### Computed outward shift of the neighbours and defect formation energy of selected point defects in crystals that contain niobium

Below are the outward shift of the neighbours and defect formation energy of 19 point defects in crystals that contain niobium, each obtained from a PBEsol calculation in VASP 6.6.1.

```
crystal     crystal structure                                                      defect  mean outward shift of neighbours (Å)  defect formation energy (eV)
TaNbCN                   P3m1                           N-on-C antisite, cell of 36 atoms                                 0.002                         -2.28
KSrNbPO6                F-43m                          Sr-on-K antisite, cell of 40 atoms                                -0.037                         -1.39
TiNb2VN4                P-3m1                          Nb-on-V antisite, cell of 32 atoms                                 0.055                          0.10
TaNb3N4                 P-6m2           Ta-on-Nb antisite (site 2 of 2), cell of 32 atoms                                -0.011                          0.17
Zr3NbC4                  R-3m           Nb-on-Zr antisite (site 2 of 2), cell of 32 atoms                                -0.051                          0.44
TiNbAl5Cu              P4/mmm                         Al-on-Ti antisite, cell of 32 atoms                                 0.029                          0.59
Nb2AlCu                  Pmmm                         Nb-on-Al antisite, cell of 32 atoms                                -0.001                          1.13
ZrTiNbN3                 I4mm                         Nb-on-Zr antisite, cell of 30 atoms                                -0.013                          1.31
Ti2TaNbB8                Pmmm                   B vacancy (site 2 of 2), cell of 23 atoms                                -0.004                          1.51
NbSiC2                    R3m  Si-on-C antisite (next to 3 Nb and 1 Si), cell of 28 atoms                                 0.326                          1.92
NbNiSi           half-Heusler                         Nb-on-Ni antisite, cell of 24 atoms                                 0.086                          2.56
Nb2InC               P6_3/mmc                                 C vacancy, cell of 31 atoms                                -0.025                          2.71
NbVO4                 P-42_1m                                 V vacancy, cell of 23 atoms                                 0.166                          3.52
TiNbRu2O8                Cmm2                  Ru vacancy (site 1 of 2), cell of 23 atoms                                 0.138                          3.55
ZrNbO4                  P-4m2                   O vacancy (4-fold site), cell of 23 atoms                                -0.391                          4.73
TiNbAl2Ru4             P4/mmm                                Nb vacancy, cell of 31 atoms                                -0.046                          4.84
TaNbC2                  P-6m2                                Ta vacancy, cell of 31 atoms                                 0.055                          4.94
NaLiTaNbO6                 C2                   O vacancy (site 2 of 3), cell of 29 atoms                                 0.043                          5.79
NaLiNb2O6                  R3                  Nb vacancy (site 2 of 2), cell of 39 atoms                                -0.220                         16.27
```

The largest outward shift of the neighbours belongs to the Si-on-C antisite in NbSiC2, at 0.326 Å. The smallest outward shift of the neighbours belongs to the O vacancy in ZrNbO4, at -0.391 Å. In this set, the outward shift of the neighbours is no guide to the defect formation energy. Of the listed crystals, 3 contain zirconium. Their mean outward shift of the neighbours is -0.152 Å, against 0.035 Å for the remainder. Conventions: neutral defects, energies relative to the pure elements for exchanged atoms.